Below are calculated values of the ionisation energy, electron affinity and band gap for 6 films with (110) faces. The method throughout was optB88-vdW, run in SIESTA 5.4.2. The geometries used here come from an earlier relaxation with r2SCAN.

| crystal | crystal structure | film | ionisation energy (eV) | electron affinity (eV) | band gap (eV) |
|---|---|---|---|---|---|
| ZnSnSb2(110) | I-42d | 4.4 Å | 4.846 | 4.3 | 0.6 |
| Al4CO4(110) | Cmc2_1 | 9.6 Å | 4.320 | 4.2 | 0.2 |
| InSb(110) | zinc blende | 9.2 Å | 4.580 | 3.8 | 0.7 |
| Ba2MgSO6(110) | Fm-3m | 8.2 Å | 4.765 | 3.6 | 1.1 |
| SiGe(110) | zinc blende | 7.9 Å, H-capped | 4.711 | 3.3 | 1.4 |
| Rb2SiF6(110) | Fm-3m | 11.9 Å | 8.120 | 1.2 | 6.9 |

Taken across the table, the crystals with the larger band gap mostly show the smaller electron affinity. ZnSnSb2(110) goes against this: its band gap is larger than that of Al4CO4(110) (0.6 eV against 0.2 eV), yet its electron affinity is larger (4.3 eV against 4.2 eV).